# Table of mean nearest-neighbour distance and surface energy for films with (100) faces that contain tellurium

This data set holds 7 films with (100) faces that contain tellurium with their mean nearest-neighbour distance and surface energy, all calculated with PET-OMAD-S using UPET 0.3.1.

\begin{tabular}{lrrrr}
\hline
crystal & crystal structure & film & mean nearest-neighbour distance (Å) & surface energy (J/m²) \\
\hline
Hg5Te4S(100) & Imm2 & 4.5 Å & 2.642 & 0.1 \\
Nb2TeC(100) & Imm2 & 9.6 Å & 2.313 & 1.0 \\
Pb5Te2Se3(100) & C2/m & 12.7 Å & 2.909 & 0.4 \\
MgHg2Te2Se(100) & I-4m2 & 4.6 Å & 2.667 & 0.2 \\
ZrSiTe(100) & P4/nmm & 20.4 Å & 2.745 & 1.5 \\
NbBiTe4(100) & Pmn2\_1 & 5.7 Å & 2.747 & 0.4 \\
Nb2Te3(100) & C2/m & 6.2 Å & 2.769 & 0.2 \\
\hline
\end{tabular}

The surface energy was highest for ZrSiTe(100) and lowest for Hg5Te4S(100), with values of 1.5 J/m² and 0.1 J/m². Across these crystals, the surface energy and the mean nearest-neighbour distance varied without any clear relation to each other.